The values in the table were not taken from experiment but calculated with r2SCAN in VASP: they gave the band gaps of 13 crystals of space group P-42_1m. Before these calculations, the crystal structures had been relaxed with PBEsol. We obtained the mean atomic mass from the formula of each crystal, not from the calculations.

| crystal | band gap (eV) | mean atomic mass (u) |
|---|---|---|
| YAgTe2 | 1.23 | 113.0 |
| WS3 | 0.00 | 70.0 |
| NbWO4 | 0.00 | 56.8 |
| HfGeO4 | 3.12 | 52.5 |
| HfVO4 | 0.00 | 48.9 |
| TaAlO4 | 3.97 | 45.3 |
| La2Si3N4O3 | 3.35 | 38.8 |
| SnSiO4 | 2.73 | 35.1 |
| TiGeO4 | 1.98 | 30.7 |
| Y2Si3N4O3 | 3.30 | 30.5 |
| VCr2O6 | 0.00 | 27.9 |
| TiVO4 | 0.00 | 27.1 |
| Sc2Si3N4O3 | 2.82 | 23.2 |

In this table, the band gap and the mean atomic mass showed no clear relation to each other. The values Sc2Si3N4O3 2.82 eV, Y2Si3N4O3 3.30 eV, La2Si3N4O3 3.35 eV showed the band gap rising at each step as one element was taken further down its group.